Calculated change in volume per atom and distance to the site's neighbours across point defects in crystals that contain phosphorus

Covered here: 10 point defects in crystals that contain phosphorus, each with its change in volume per atom and distance to the site's neighbours as calculated by PBE in VASP 6.6.1.

| crystal | crystal structure | defect | change in volume (%) | mean distance to neighbours (Å) |
|---|---|---|---|---|
| Zn2HgSn3P6 | P-4m2 | Nb-doped, cell of 24 atoms | -0.992 | 2.4254 |
| In6Sb5P | P-3m1 | 20% Sn | 0.399 | 3.1431 |
| ScPO4 | I4_1/amd | Si-doped, cell of 36 atoms | 0.871 | 1.6353 |
| BaCd2P2 | P-3m1 | S-doped, cell of 30 atoms | 0.898 | 2.8580 |
| Al3Ga3PN5 | P3m1 | Cd-doped, cell of 36 atoms | 1.008 | 2.2379 |
| AlGa4As2P3 | Imm2 | 12.5% Ge | 1.354 | 2.4692 |
| In2SbP | P-4m2 | 12.5% Sn | 1.434 | 2.7740 |
| GaB2P3 | Cmc2_1 | Sn-doped, cell of 24 atoms | 2.160 | 2.4780 |
| Ag2PdP2O7 | C2/c | F-doped, cell of 24 atoms | 3.852 | 1.8502 |
| GaAlP2 | Cm | 16.7% Sn | 6.125 | 2.6784 |

Among all entries, GaAlP2 with 16.7% Sn shows the largest change in volume per atom (6.125 %) and Nb-doped Zn2HgSn3P6 the smallest (-0.992 %). Here, distance to the site's neighbours and change in volume per atom show no consistent connection.